# Elastic constant C11 and maximum zone-centre phonon frequency without LO shift for crystals that contain silver

Listed here are 12 crystals that contain silver with their elastic constant C11 and maximum zone-centre phonon frequency without LO shift. All values were calculated with PET-OMat-S in UPET 0.3.1.

```
crystal,structure,C11 (GPa),"max. phonon at Γ, no LO shift (cm⁻¹)"
Rb5AgSe3,P-62m,21.01,145.4
NaAg3Cl4,P-43m,28.31,192.4
Ag2Pb,antifluorite,43.55,111.0
InAgAu,half-Heusler,62.00,123.2
Ag3Se2,P-42_1m,67.87,167.0
LaNiAg,P-62m,91.68,189.3
Al5CoAg2,P-3m1,129.05,333.4
Sr2AgAuP2,P-6m2,132.47,231.5
Cu2Ag,cubic Laves,153.42,317.0
AgMo3,Cu3Au type,250.73,219.7
NiAgRu2,I4/mmm,278.84,235.0
CoAgW4,R-3m,340.06,279.1
```

Crystals with a higher maximum zone-centre phonon frequency without LO shift mostly have a higher elastic constant C11 as well. One case against the tendency: Al5CoAg2, with a higher maximum zone-centre phonon frequency without LO shift than AgMo3 (333.4 cm⁻¹ against 219.7 cm⁻¹), has an elastic constant C11 of 129.05 GPa, which is lower than the 250.73 GPa of AgMo3.

A further exception is found for Rb5AgSe3 and Ag2Pb: Rb5AgSe3 has the higher maximum zone-centre phonon frequency without LO shift (145.4 cm⁻¹ against 111.0 cm⁻¹), yet its elastic constant C11 is lower, at 21.01 GPa compared with 43.55 GPa for Ag2Pb. Of all entries, Al5CoAg2 has the highest maximum zone-centre phonon frequency without LO shift (333.4 cm⁻¹) and Ag2Pb the lowest (111.0 cm⁻¹). A close match in maximum zone-centre phonon frequency without LO shift does not mean a close match in elastic constant C11: Sr2AgAuP2 and NiAgRu2 have 231.5 cm⁻¹ and 235.0 cm⁻¹, but 132.47 GPa and 278.84 GPa.